## Crystals of space group P-4m2 and their calculated density and volume per atom

For 20 crystals of space group P-4m2, the density and volume per atom listed in the table are results of calculations carried out with VASP at the LDA level.

```
crystal     density (g/cm³)  volume per atom (Å³)
Al2P3                  3.03                 16.10
NaTlS2                 4.56                 26.53
GaAlAs2                4.59                 22.30
MgGeSb2                4.67                 30.26
SiGe3                  4.75                 21.49
CdP2C                  4.80                 16.10
MgSnSb2                4.82                 33.29
BeSiSb2                4.95                 23.55
InAlSb2                5.18                 30.86
CdSiSb2                5.45                 29.28
ZnGeAs2                5.47                 21.84
GaInAs2                5.62                 24.68
CdGeAs2                5.67                 24.52
TlAgS2                 6.49                 24.07
ZnSn2N2                6.54                 16.81
ZnSnN2                 6.76                 13.02
La2Bi2S4OF             6.85                 20.83
HgCdSe2                7.03                 27.80
La3In                  7.47                 29.55
Ta2H                  16.13                 12.45
```

The largest volume per atom in the set belongs to MgSnSb2 (33.29 Å³), and the smallest to Ta2H (12.45 Å³). Knowing the density of a crystal in this set says little about its volume per atom, since the two vary without any evident pattern. A crystal's density equals its mean atomic mass divided by its volume per atom. When the mass is expressed in u and the volume in Å³, the result is multiplied by 1.6605 to give g/cm³. The comparison of CdP2C and MgSnSb2 is instructive: their densities, 4.80 g/cm³ and 4.82 g/cm³, nearly coincide, yet their volumes per atom of 16.10 Å³ and 33.29 Å³ are clearly apart.